The densities of states near the Fermi level of crystals that contain tellurium, calculated

For 7 crystals that contain tellurium, the table shows densities of states near the Fermi level. These are results of r2SCAN calculations run in the unnamed plane-wave code. Before these calculations, each structure was relaxed using PBE. Mean atomic mass is not a calculated result. It follows from the formula.

| crystal | structure | mean atomic mass (u) | DOS within 0.2 eV of the Fermi level (states/eV per atom) |
|---|---|---|---|
| CaTiTeO2 | P3m1 | 50 | 0.2 |
| Cr3Te4 | C2/m | 95 | 0.3 |
| K2SiPbTe4 | C2/m | 103 | 0.4 |
| CdSnTe3 | R3m | 123 | 0.5 |
| PdTe2 | CdI2 type | 121 | 0.5 |
| MnPtTe2 | P-3m1 | 126 | 0.5 |
| AuGe2SbTe5 | P3m1 | 122 | 0.6 |

On the whole, the mean atomic mass is higher where the density of states near the Fermi level is higher. AuGe2SbTe5 and MnPtTe2 are an exception. The density of states near the Fermi level of AuGe2SbTe5, 0.6 states/eV per atom, exceeds that of MnPtTe2, 0.5 states/eV per atom, yet the mean atomic mass of AuGe2SbTe5 is lower: 122 u against 126 u. At the top of the range in density of states near the Fermi level stands AuGe2SbTe5, with 0.6 states/eV per atom. At the bottom stands CaTiTeO2, with 0.2 states/eV per atom.

A calculated crystal is not necessarily one that can be made, and some of those here exist only on paper.